For 20 crystals of space group Cm, the table gives the volume per atom and density. These values come from calculations with MACE-MPA-0+D3(BJ), carried out in MACE 0.3.16. The mean atomic mass is not a calculated result. It follows directly from the formula.

| crystal | volume per atom (Å³) | density (g/cm³) | mean atomic mass (u) |
|---|---|---|---|
| Bi2I3Br3 | 40.0 | 5.4 | 129.8 |
| Hg7Te5SeS | 33.1 | 7.7 | 153.8 |
| Mg5CdTe5Se | 32.2 | 4.1 | 79.2 |
| Ga2In2Sb3As | 30.2 | 5.6 | 101.2 |
| GaIn4Sb2As3 | 29.7 | 5.6 | 99.7 |
| Ag2HgSiTe3S | 28.7 | 6.2 | 107.4 |
| Ga3Te2Se | 27.6 | 5.4 | 90.6 |
| Al3In3Sb2As2P2 | 26.1 | 4.7 | 73.4 |
| Cd4HgS5 | 25.5 | 5.3 | 81.1 |
| Zn4TeSe3 | 24.1 | 5.4 | 78.3 |
| Al4SbAs3 | 24.0 | 3.9 | 56.8 |
| Al3Ga2InAs6 | 23.7 | 4.6 | 65.4 |
| Ca4LiGaAs4 | 23.2 | 3.8 | 53.7 |
| MgZnCd2S4 | 23.0 | 4.0 | 55.3 |
| Hf3TiSe7S | 22.7 | 7.1 | 97.3 |
| PtSiTeSe2S | 21.5 | 7.0 | 90.1 |
| AlInS3 | 20.2 | 3.9 | 47.6 |
| Mo3Se2S4 | 18.5 | 5.7 | 63.8 |
| TaNb2VO10 | 13.7 | 5.0 | 41.3 |
| Mg3CdO4 | 12.9 | 4.0 | 31.2 |

The density and the mean atomic mass tend to move together. A higher density usually comes with a higher mean atomic mass, but not in every case. The tendency does not always hold. For PtSiTeSe2S the density is 7.0 g/cm³, for Bi2I3Br3 it is 5.4 g/cm³. The mean atomic mass of PtSiTeSe2S is 90.1 u, which is lower than the 129.8 u of Bi2I3Br3. Density is the mean atomic mass over the volume per atom. The atoms of Bi2I3Br3 are heavier than those of PtSiTeSe2S, but the volume per atom is larger by more, 40.0 Å³ against 21.5 Å³, and so Bi2I3Br3 ends up less dense.